Using r2SCAN as implemented in VASP, the electron affinity and band gap of 7 films that contain lead were calculated. The results are shown below. The crystal structures had been relaxed with PBEsol before these calculations.

| crystal | crystal structure | film | electron affinity (eV) | band gap (eV) |
|---|---|---|---|---|
| PbS(110) | rock salt | 18.8 Å | 3.97 | 0.284 |
| Pb3SeS2(001) | Immm | 19.0 Å | 4.00 | 0.311 |
| YAuPb(110) | half-Heusler | 4.8 Å | 3.41 | 0.420 |
| Pb3Te2S(100) | I4/mmm | 8.9 Å | 3.92 | 0.920 |
| Pb3TeSe2(010) | P2_1/m | 8.8 Å | 3.68 | 1.206 |
| Pb2TeS(11-20) | R-3m | 4.4 Å | 3.19 | 1.787 |
| PbF2(010) | Pnma | 7.7 Å | 1.97 | 4.932 |

In general, the band gap tends to be smaller where the electron affinity is larger, though not in every case. Pb3SeS2(001) goes against this trend. Its electron affinity is larger than that of PbS(110), 4.00 eV against 3.97 eV. Yet its band gap is larger, 0.311 eV against 0.284 eV.